# Table of maximum atomic spin moment and surface energy for films that contain nickel

For 8 films that contain nickel, the maximum atomic spin moment and surface energy were calculated with PBEsol, using VASP, and are summarised in the table.

| crystal | crystal structure | film | max. spin moment of an atom (μB) | surface energy (J/m²) |
|---|---|---|---|---|
| TiNiO3(0001) | R-3 | 4.5 Å | 1.47 | 1.96 |
| FeNiPt(11-20) | P3m1 | 4.0 Å | 2.96 | 2.37 |
| Ni3Pt(111) | Cu3Au type | 4.2 Å | 0.75 | 2.10 |
| Fe5Co4Ni(110) | P4/mmm | 4.0 Å | 2.85 | 2.45 |
| NiCu(100) | C2/m | 8.1 Å | 0.30 | 1.96 |
| FeNi(110) | P4/mmm | 8.7 Å | 2.91 | 2.76 |
| Fe5Ni4Pt(110) | P4/mmm | 5.4 Å | 3.01 | 2.58 |
| FeNi3(111) | Cu3Au type | 6.0 Å | 2.94 | 2.38 |

The 5 crystals that contain iron have a mean surface energy of 2.51 J/m², the others one of 2.01 J/m². A larger maximum atomic spin moment mostly goes with a higher surface energy. One departure from this is found for FeNiPt(11-20) compared with Fe5Co4Ni(110). The maximum atomic spin moment is larger for FeNiPt(11-20) (2.96 μB against 2.85 μB), but the surface energy is lower (2.37 J/m² against 2.45 J/m²).